## Calculated minimum direct gap, electron affinity and ionisation energy for films with (100) faces

The table below lists the minimum direct gap, electron affinity and ionisation energy of 10 films with (100) faces, all calculated with TPSS in VASP 6.6.1. The crystal structures used here had been relaxed beforehand with PBEsol.

```json
[
  {"crystal": "HfTiO4(100)", "crystal structure": "Pmn2_1", "film": "7.8 Å", "minimum direct gap (eV)": 4.060, "electron affinity (eV)": 3.341, "ionisation energy (eV)": 7.4},
  {"crystal": "BaSrZr2O6(100)", "crystal structure": "I-42m", "film": "8.7 Å", "minimum direct gap (eV)": 3.867, "electron affinity (eV)": 1.998, "ionisation energy (eV)": 5.8},
  {"crystal": "ZrO2(100)", "crystal structure": "P4_2/nmc", "film": "3.6 Å", "minimum direct gap (eV)": 3.844, "electron affinity (eV)": 2.367, "ionisation energy (eV)": 6.1},
  {"crystal": "ZnCl2(100)", "crystal structure": "Pna2_1", "film": "12.8 Å", "minimum direct gap (eV)": 3.560, "electron affinity (eV)": 3.603, "ionisation energy (eV)": 7.2},
  {"crystal": "ZrTiO4(100)", "crystal structure": "Pmma", "film": "7.8 Å", "minimum direct gap (eV)": 3.007, "electron affinity (eV)": 4.154, "ionisation energy (eV)": 6.7},
  {"crystal": "Ga2InN3(100)", "crystal structure": "Cmc2_1", "film": "5.0 Å", "minimum direct gap (eV)": 1.272, "electron affinity (eV)": 4.617, "ionisation energy (eV)": 5.9},
  {"crystal": "Sc2AlN3(100)", "crystal structure": "Cmc2_1", "film": "16.0 Å", "minimum direct gap (eV)": 1.026, "electron affinity (eV)": 1.561, "ionisation energy (eV)": 2.6},
  {"crystal": "Al3SbAs2(100)", "crystal structure": "Imm2", "film": "10.3 Å", "minimum direct gap (eV)": 0.936, "electron affinity (eV)": 4.507, "ionisation energy (eV)": 5.2},
  {"crystal": "Al2BSbAs2(100)", "crystal structure": "Imm2", "film": "7.8 Å", "minimum direct gap (eV)": 0.770, "electron affinity (eV)": 4.496, "ionisation energy (eV)": 5.3},
  {"crystal": "Al3Ga2As3P2(100)", "crystal structure": "Imm2", "film": "5.9 Å", "minimum direct gap (eV)": 0.614, "electron affinity (eV)": 5.042, "ionisation energy (eV)": 5.3}
]
```

Looking at the minimum direct gap, the values span from 0.614 eV for Al3Ga2As3P2(100) to 4.060 eV for HfTiO4(100). Sorting the table by ionisation energy shows the minimum direct gap mostly rising with it, so crystals with a higher ionisation energy usually have a larger minimum direct gap. The tendency does not hold for ZrTiO4(100) and BaSrZr2O6(100). Although the ionisation energy of ZrTiO4(100) is higher (6.7 eV against 5.8 eV), its minimum direct gap is smaller than that of BaSrZr2O6(100) (3.007 eV against 3.867 eV). If we separate out the 4 crystals that contain aluminium, their mean minimum direct gap is 0.837 eV, against 3.268 eV for the remainder of the table.